# Minimum direct gap and mean nearest-neighbour distance of crystals of space group P3m1

This table lists the minimum direct gap and mean nearest-neighbour distance of 10 crystals of space group P3m1. The values were calculated with r2SCAN in VASP.

```
crystal      minimum direct gap (eV)  mean nearest-neighbour distance (Å)
MgSn2Pb3Se6                    0.304                                2.980
GaIn3P4                        0.757                                2.486
ZnBeTeSe                       1.720                                2.416
LiYTeO                         0.990                                2.180
SrGaSnH                        0.889                                2.176
B2SbAs                         1.232                                2.127
Al2GaIn3N6                     0.581                                1.989
AlCuNF                         1.625                                1.839
SiC2                           3.206                                1.720
ZrSi2GeO8                      4.784                                1.655
```

The mean nearest-neighbour distance and the minimum direct gap seem to move in opposite directions. There may be exceptions to this. The trend does not hold for ZnBeTeSe and Al2GaIn3N6. ZnBeTeSe has a mean nearest-neighbour distance of 2.416 Å, while Al2GaIn3N6 has 1.989 Å. However, ZnBeTeSe has a minimum direct gap of 1.720 eV, which is larger than the 0.581 eV of Al2GaIn3N6. Of all crystals in the table, MgSn2Pb3Se6 has the largest mean nearest-neighbour distance, at 2.980 Å. ZrSi2GeO8 has the smallest mean nearest-neighbour distance, at 1.655 Å.